**Calculated maximum atomic spin moments of crystals that contain scandium**

The table below lists the maximum atomic spin moments of 10 crystals that contain scandium, calculated with PBEsol in VASP. The structures themselves were relaxed with PBE, not with the method used for the values. The formula alone determines the mean atomic mass, so that column is not a result of the calculations.

```
crystal     structure  mean atomic mass (u)  max. spin moment of an atom (μB)
ScTaFe4        P6_3mc                 74.88                               1.7
Sc2MnSe4       spinel                 65.82                               4.2
ScMn6Ge6       P6/mmm                 62.34                               2.1
ScFeBi2O6          R3                 61.48                               3.9
ScIn3Fe2S8       R-3m                 54.11                               3.3
Sc2RuBiO6          R3                 49.60                               0.8
Sc3InFe2S8       R-3m                 44.13                               3.3
ScMn2CuS4      P4/mmm                 43.33                               1.3
ScCr2CuS4      P4/mmm                 42.59                               0.8
Sc3FeC4          Immm                 29.84                               0.6
```

Where the mean atomic mass is higher, the maximum atomic spin moment is usually larger too. ScFeBi2O6 and ScTaFe4 break the rule: ScTaFe4 has a higher mean atomic mass (74.88 u against 61.48 u) and still a smaller maximum atomic spin moment (1.7 μB against 3.9 μB).

Whether all of these crystals can be made is beyond what such calculations show, and some are only known on paper.